We calculate the effective hole mass and band gap of 7 crystals that contain calcium with PBEsol in CP2K 2026.2, and the table below gives the results. A relaxation with r2SCAN provides the crystal structures for these calculations. The column of mean atomic masses needs no calculation, since the formula fixes it. PBEsol usually gives band gaps smaller than those measured.

```
crystal	structure	mean atomic mass (u)	hole mass (mₑ)	band gap (eV)
CaTiN2	P3m1	29	0.684	1.547
Ca3HfTiO7	I4mm	38	1.311	1.727
CaTeO4	Cmcm	39	2.835	2.474
Ca4As2O	I4/mmm	47	0.404	1.094
Sr2Ca2As2O	Cmm2	60	0.320	1.100
CaZrHfPbO6	R3m	61	1.563	3.624
SrCaPt2O6	P-6m2	61	1.658	1.492
```

In most cases, a larger band gap goes with a larger effective hole mass. Ca3HfTiO7 and SrCaPt2O6 go against this tendency. The band gap of Ca3HfTiO7 is larger (1.727 eV against 1.492 eV), yet its effective hole mass is smaller (1.311 mₑ against 1.658 mₑ). The effective hole mass is largest for CaTeO4, at 2.835 mₑ, and smallest for Sr2Ca2As2O, at 0.320 mₑ.